Formation energy and volume per atom for a set of crystals of four elements

The table lists the formation energy and volume per atom of 19 crystals of four elements, calculated with SevenNet-0 in SevenNet. The mean atomic mass given in the table is obtained from the formula, not from the calculations.

```
crystal              mean atomic mass (u)  formation energy (eV/atom)  volume per atom (Å³)
ZnBe3SeO3 (Pm)                       27.4                     -1.7933                  11.5
SiGeN2O (P1)                         28.9                     -1.1126                  13.3
Fe2CoNiB4 (Pm)                       34.1                     -0.3706                   7.9
ZrHfAl4C5 (R3m)                      39.8                     -0.4398                  12.0
Sr2ZrTiO6 (P4/mbm)                   41.0                     -3.2151                  13.3
LiGe2BiO6 (P4/mmm)                   45.7                     -1.4697                  11.0
Ti2Co2SiGe (Pmn2_1)                  52.4                     -0.7809                  13.4
Nb3Mo2C2N3 (Amm2)                    53.7                     -0.5151                  11.0
SrSnSO2 (P4/mmm)                     54.1                     -1.6275                  17.4
Hf2Ti3NbN6 (Cm)                      56.5                     -1.6679                  10.6
SrRu2PbO6 (P4mm)                     59.3                     -1.3564                  12.8
La2AlBiO6 (P4/mmm)                   61.0                     -2.3885                  14.4
BaZr2PbO6 (Pmm2)                     62.3                     -2.8621                  15.4
CaNb2Pb3O9 (P-3m1)                   66.1                     -2.0886                  15.4
TaBi2SbO8 (Cm)                       70.7                     -1.8355                  14.2
Ti2FeCoSb2 (R3m)                     75.7                     -0.5853                  17.1
HfTa2Nb2N5 (I4mm)                    79.6                     -1.2098                  11.1
TiNbRhMo (F-43m)                     84.9                     -0.4387                  15.9
Cd4Hg4SeS7 (Pm)                      97.2                     -0.3867                  27.1
```

The formation energy ranges from -3.2151 eV/atom for Sr2ZrTiO6 to -0.3706 eV/atom for Fe2CoNiB4. A clear trend of the formation energy with the volume per atom is not found for these crystals.